Calculations with PBEsol in VASP gave the bulk modulus and product of resistivity and mean free path listed here for 9 crystals that contain molybdenum.

\begin{tabular}{lrrr}
\hline
crystal & structure & bulk modulus (GPa) & resistivity × mean free path (×10⁻¹⁶ Ω m²) \\
\hline
Ta2VMo3 & P4/mmm & 245 & 6.74 \\
WMo3 & Fm-3m & 292 & 6.98 \\
NbMo5 & P4/mmm & 265 & 7.03 \\
TaWMoN3 & R3 & 381 & 7.27 \\
NbMo3 & Immm & 257 & 7.41 \\
TaMo2 & P4/mmm & 259 & 7.66 \\
Ti3Ru2Mo & P4/mmm & 217 & 9.09 \\
NbMoSi4 & C2/m & 200 & 17.90 \\
TiTaMoP3 & P3m1 & 193 & 30.28 \\
\hline
\end{tabular}

Where the bulk modulus was higher, the product of resistivity and mean free path was usually smaller. A counterexample was TaWMoN3 compared with Ta2VMo3. Its bulk modulus of 381 GPa exceeded the 245 GPa of Ta2VMo3, but its product of resistivity and mean free path of 7.27 ×10⁻¹⁶ Ω m² was larger than the 6.74 ×10⁻¹⁶ Ω m² of Ta2VMo3.